Results for crystals with the rock-salt structure: lattice parameter a, longitudinal speed of sound and density

This table gives the lattice parameter a, longitudinal speed of sound and density of 7 crystals with the rock-salt structure as calculated with PBE in VASP.

| crystal | a (Å) | longitudinal speed of sound (km/s) | density (g/cm³) |
|---|---|---|---|
| HgS | 5.58 | 3.14 | 8.907 |
| SnSb | 6.19 | 3.57 | 6.739 |
| YSb | 6.20 | 4.26 | 5.858 |
| ScSb | 5.89 | 4.58 | 5.417 |
| ScAs | 5.49 | 5.73 | 4.816 |
| CaS | 5.72 | 6.55 | 2.565 |
| ScP | 5.32 | 7.38 | 3.358 |

The density spans from 2.565 g/cm³ for CaS to 8.907 g/cm³ for HgS. The longitudinal speed of sound and the density move mostly in opposite directions: a higher longitudinal speed of sound usually goes with a lower density.

The longitudinal speed of sound of ScP is higher than that of CaS, 7.38 km/s compared with 6.55 km/s, and still its density is higher: 3.358 g/cm³ for ScP, 2.565 g/cm³ for CaS. Moving one element down its group gives the series ScP 3.358 g/cm³, ScAs 4.816 g/cm³, ScSb 5.417 g/cm³, and the density rises throughout.